**Crystals of space group P-4m2 that contain oxygen and their calculated mean nearest-neighbour distance, effective electron mass and minimum optical phonon frequency**

For 6 crystals of space group P-4m2 that contain oxygen, the following table gives the mean nearest-neighbour distance, effective electron mass and minimum optical phonon frequency as calculated with PBEsol in Quantum ESPRESSO.

| crystal | mean nearest-neighbour distance (Å) | electron mass (mₑ) | min. optical phonon at Γ (cm⁻¹) |
|---|---|---|---|
| LaTaO4 | 2.151 | 0.8 | -207 |
| ScTaO4 | 2.012 | 0.7 | -126 |
| ZrHf3O8 | 2.068 | 1.0 | 40 |
| HfSnO4 | 2.036 | 0.3 | 42 |
| Zr3HfO8 | 2.072 | 0.8 | 46 |
| Al2CO | 1.930 | 0.3 | 300 |

Crystals with a larger mean nearest-neighbour distance tend to have a larger effective electron mass as well, though the relation is not strict. An exception is LaTaO4: its mean nearest-neighbour distance of 2.151 Å is larger than that of ZrHf3O8 (2.068 Å), while its effective electron mass of 0.8 mₑ is smaller than that of ZrHf3O8 (1.0 mₑ). The table lists imaginary phonon frequencies as negative numbers. Any negative value therefore marks a structure that is not stable in this form.